# Calculated density, minimum direct gap and effective hole mass of crystals that contain zinc

Each row of the table is one of 10 crystals that contain zinc. The density, minimum direct gap and effective hole mass are given for each. The calculations used r2SCAN and were run in the unnamed plane-wave code.

```
crystal          structure  density (g/cm³)  minimum direct gap (eV)  hole mass (mₑ)
ZnS            zinc blende            4.135                     2.70           0.398
CaMg2ZnCd2Se6           Cm            4.231                     2.04           0.584
MgZn2Se3              Pmm2            4.541                     2.21           0.368
Zn2Cd3Se2S3            R3m            4.938                     1.21           0.416
Mg3Zn2O5            I4/mmm            4.971                     3.95           0.859
ZnCd3Se2S2            Cmm2            5.095                     1.36           0.317
MgZnCd4Te6              Cm            5.339                     1.44           0.256
Zn5Te2Se3              R3m            5.433                     1.04           0.265
ZnCd5Te4Se2           P3m1            5.613                     0.75           0.276
Zn2Sn5O7              C2/m            6.063                     0.70           0.289
```

In this set, Zn2Sn5O7 has the highest density: 6.063 g/cm³. ZnS lies at the other end, with 4.135 g/cm³. A rough rule holds in this set. A higher density tends to come with a smaller minimum direct gap. Treat it as a tendency only. Not every pair follows the trend. For Mg3Zn2O5 the density is 4.971 g/cm³ and the minimum direct gap is 3.95 eV. For CaMg2ZnCd2Se6 they are 4.231 g/cm³ and 2.04 eV. So Mg3Zn2O5 has the higher density, but its minimum direct gap is larger. A further case is MgZnCd4Te6 versus Zn2Cd3Se2S3. MgZnCd4Te6 has the higher density, 5.339 g/cm³ compared with 4.938 g/cm³. Even so, its minimum direct gap is larger. It comes to 1.44 eV, while Zn2Cd3Se2S3 has 1.21 eV. Zn2Cd3Se2S3 and Mg3Zn2O5 have nearly equal density, 4.938 g/cm³ and 4.971 g/cm³. Yet for Zn2Cd3Se2S3 the minimum direct gap is 1.21 eV, and for Mg3Zn2O5 it is 3.95 eV. The mean density is 5.462 g/cm³ for the 3 crystals that contain tellurium. It is 4.853 g/cm³ for the others in the table.